## Calculated densities of states near the Fermi level for crystals that contain copper

Calculated densities of states near the Fermi level of 8 crystals that contain copper. Method SCAN, program VASP. Structures were relaxed beforehand with r2SCAN. Mean atomic mass: from the formula, not from the calculations.

```
crystal,mean atomic mass (u),DOS within 0.2 eV of the Fermi level (states/eV per atom)
Ca2CuO3 (Immm),31.9,0.116
InCdCuO3 (P3m1),56.5,0.367
Co2CuPdO4 (P2/m),44.0,0.252
Al4CuIr5 (P4/mmm),113.3,0.258
AlCu2Ag (R3m),65.5,0.261
AlGaCu2Se2O2 (C2),51.7,0.033
Cu5IrWMo (Amm2),98.7,0.559
Al3Cu4 (I4/mmm),47.9,0.183
```

Density of states near the Fermi level and mean atomic mass tend to rise together in this table. An exception is InCdCuO3: its density of states near the Fermi level is higher than that of Al4CuIr5 (0.367 states/eV per atom against 0.258 states/eV per atom), yet its mean atomic mass is lower (56.5 u against 113.3 u). For Al4CuIr5 and AlCu2Ag, density of states near the Fermi level is nearly equal at 0.258 states/eV per atom and 0.261 states/eV per atom, yet mean atomic mass is 113.3 u and 65.5 u.

These calculations do not show whether all of these crystals can be made. Some exist only on paper.